The values in the table come from r2SCAN calculations in the unnamed plane-wave code and give the minimum direct gap and surface energy of 15 films that contain gallium.

<table>
<tr><th>crystal</th><th>crystal structure</th><th>film</th><th>minimum direct gap (eV)</th><th>surface energy (J/m²)</th></tr>
<tr><td>AlGaO3(010)</td><td>Cc</td><td>5.6 Å</td><td>3.77</td><td>1.20</td></tr>
<tr><td>TaGaO4(001)</td><td>P2/c</td><td>7.4 Å</td><td>3.48</td><td>1.65</td></tr>
<tr><td>AlGaInP3(010)</td><td>Imm2</td><td>4.0 Å</td><td>2.06</td><td>0.69</td></tr>
<tr><td>GaIn2As3(11-20)</td><td>P3m1</td><td>4.3 Å</td><td>2.05</td><td>0.46</td></tr>
<tr><td>RbGaSbH(11-20)</td><td>P3m1</td><td>8.7 Å</td><td>1.91</td><td>0.39</td></tr>
<tr><td>AgGaS2(110)</td><td>I-42d</td><td>18.0 Å</td><td>1.90</td><td>0.46</td></tr>
<tr><td>Ga2In3As5(100)</td><td>Imm2</td><td>4.2 Å</td><td>1.85</td><td>0.49</td></tr>
<tr><td>Al3GaP2N2(11-20)</td><td>P3m1</td><td>5.2 Å</td><td>1.82</td><td>0.83</td></tr>
<tr><td>AlGa2SbAs2(11-20)</td><td>P3m1</td><td>8.2 Å</td><td>1.55</td><td>0.63</td></tr>
<tr><td>Sc4AlGaN6(010)</td><td>C2/m</td><td>9.2 Å</td><td>1.40</td><td>2.74</td></tr>
<tr><td>GaInAs2(11-20)</td><td>P3m1</td><td>10.4 Å</td><td>1.28</td><td>0.49</td></tr>
<tr><td>AlGa2In2Sb5(11-20)</td><td>R3m</td><td>9.0 Å</td><td>1.23</td><td>0.47</td></tr>
<tr><td>GaIn4P5(11-20)</td><td>R3m</td><td>6.1 Å</td><td>1.08</td><td>0.76</td></tr>
<tr><td>ScGa3C3(11-20)</td><td>P-6m2</td><td>8.6 Å</td><td>0.63</td><td>−0.17</td></tr>
<tr><td>Ga3Sb2P(010)</td><td>Imm2</td><td>6.2 Å</td><td>0.59</td><td>0.63</td></tr>
</table>

Across the table, the surface energy gives no clear indication of the minimum direct gap. The surface energy is highest for Sc4AlGaN6(010), at 2.74 J/m², and lowest for ScGa3C3(11-20), at −0.17 J/m².